## Table of formation energy and mean nearest-neighbour distance for crystals of space group Cm

We ran PBEsol calculations in VASP for 13 crystals of space group Cm and report their formation energy and mean nearest-neighbour distance in the following table.

```
crystal      formation energy (eV/atom)  mean nearest-neighbour distance (Å)
GaIn4BSb6                        0.1046                                2.618
Ge3TeSeS                        −0.1881                                2.612
AlIn2Sb2As                      −0.1371                                2.595
Ta2AsP                          −0.7988                                2.540
GePb3C2                          1.1718                                2.373
Co2NiRuSi8                      −0.5022                                2.308
ScAl2B5As8                       0.0521                                2.174
Hf2Ta2NbCN4                     −1.3687                                2.170
Sc4AsN3                         −1.4871                                2.153
MgCd2O3                         −1.5595                                2.064
Hf2TiSnO8                       −3.0166                                1.997
Al3BiO6                         −2.4113                                1.873
TaVSb2O10                       −1.9346                                1.868
```

The highest formation energy belongs to GePb3C2, at 1.1718 eV/atom. The lowest belongs to Hf2TiSnO8, at −3.0166 eV/atom. The formation energy and the mean nearest-neighbour distance broadly follow each other in this table: where one is higher, the other is mostly larger. An example that does not fit is GePb3C2, whose formation energy (1.1718 eV/atom) is higher than that of Ge3TeSeS (−0.1881 eV/atom), although its mean nearest-neighbour distance (2.373 Å) is smaller than that of Ge3TeSeS (2.612 Å). Whether all of these crystals can be made is not something these calculations answer. Some of them exist only on paper.